The table below lists the bulk modulus and elastic constant C11 of 15 crystals that contain iron. All values were calculated with PET-OMat-S in UPET 0.3.1.

| crystal | bulk modulus (GPa) | C11 (GPa) |
|---|---|---|
| CeFeCoP2 (I-4m2) | 111.4 | 260.46 |
| Ce2AlFeO6 (P4/mmm) | 109.5 | 227.64 |
| CrFe3Si4 (R3) | 193.4 | 373.27 |
| FeNi2Mo (P4/mmm) | 203.9 | 365.47 |
| Fe3PdIr3 (R3) | 191.2 | 328.99 |
| Fe3Co3Pt2 (P-4m2) | 159.7 | 222.60 |
| CdFe3Sn (R3m) | 88.7 | 146.69 |
| MnFeNi5Pd (P4/mmm) | 134.4 | 201.38 |
| Fe9CoPt2 (P4/mmm) | 165.8 | 271.13 |
| FeNi4Pd2Pt (P4mm) | 170.4 | 239.55 |
| MnFe2Ni3 (P4/mmm) | 153.7 | 274.54 |
| Ba2FeNiO6 (P4/mmm) | 103.5 | 181.60 |
| Cs2ZrFe3F12 (R-3m) | 31.1 | 52.71 |
| FePd (P4/mmm) | 140.9 | 267.47 |
| Fe3Pd (Fm-3m) | 165.6 | 188.06 |

The highest elastic constant C11 belongs to CrFe3Si4 (373.27 GPa), and the lowest to Cs2ZrFe3F12 (52.71 GPa). Crystals with a higher bulk modulus mostly have a higher elastic constant C11 as well. Fe3Pd and CeFeCoP2 go against this. With 165.6 GPa, Fe3Pd has the higher bulk modulus (for CeFeCoP2 it is 111.4 GPa), but the elastic constant C11 of Fe3Pd, 188.06 GPa, is lower than that of CeFeCoP2, 260.46 GPa. FeNi4Pd2Pt and MnFe2Ni3 are another exception: FeNi4Pd2Pt has the higher bulk modulus (170.4 GPa against 153.7 GPa), yet its elastic constant C11 is lower than that of MnFe2Ni3 (239.55 GPa against 274.54 GPa).